# Fermi velocity and degree of spin polarisation near the Fermi level of crystals of space group Cmmm

In this section we look at 6 crystals of space group Cmmm, whose Fermi velocity and degree of spin polarisation near the Fermi level were calculated with WC in Quantum ESPRESSO and are given in the table below. The crystal structures used here had been relaxed beforehand with PBEsol.

```
crystal	mean Fermi velocity (×10⁵ m/s)	degree of spin polarisation (%)
Ni3Pd	2.4	78.6
Ni3Pt	2.4	66.9
CoCu	3.4	66.6
Fe2CoPt	3.2	55.3
Fe2PdPt	4.5	45.2
Fe2NiPt	4.4	41.1
```

Of the crystals in the table, Ni3Pd has the highest degree of spin polarisation near the Fermi level, 78.6 %, and Fe2NiPt the lowest, 41.1 %. The table suggests that the degree of spin polarisation near the Fermi level generally runs against the Fermi velocity: crystals whose Fermi velocity is higher mostly have a degree of spin polarisation near the Fermi level that is lower. CoCu is one case that doesn't fit. Its Fermi velocity of 3.4 ×10⁵ m/s is higher than the 3.2 ×10⁵ m/s of Fe2CoPt. Its degree of spin polarisation near the Fermi level of 66.6 % is higher than the 55.3 % of Fe2CoPt. The 3 crystals that contain iron have a mean degree of spin polarisation near the Fermi level of 47.2 %, while the remaining ones average 70.7 %.